**Table: defect formation energy and density of states near the Fermi level of point defects in crystals that contain tantalum**

This table covers 8 point defects in crystals that contain tantalum. It shows defect formation energy and density of states near the Fermi level. These were computed with PBEsol, using VASP.

```
crystal,crystal structure,defect,defect formation energy (eV),DOS within 0.4 eV of the Fermi level (states/eV per atom)
Zr3TaC4,R-3m,"Zr-on-Ta antisite, cell of 32 atoms",-0.505,0.21
Ta2NbC3,P-3m1,"Ta-on-Nb antisite, cell of 24 atoms",-0.053,0.31
ZrTaC2,P4/mmm,"Ta-on-Zr antisite, cell of 32 atoms",0.461,0.27
TaNbW2C4,P3m1,"C vacancy (next to 3 Nb and 3 W), cell of 31 atoms",0.630,0.35
TaCo6W,P-6m2,"Ta-on-Co antisite (site 2 of 2), cell of 24 atoms",1.587,0.91
Ta2AlC,P6_3/mmc,"B interstitial, cell of 33 atoms",1.933,0.36
TaNbAl6,Cmmm,"Al vacancy (site 1 of 3), cell of 31 atoms",2.280,0.30
Ta5NbN6,P-6,"N vacancy, cell of 35 atoms",3.649,0.19
```

Density of states near the Fermi level does not tell us much about defect formation energy here. There is no clear pattern. We treat neutral defects only. Atoms are exchanged with the pure elements.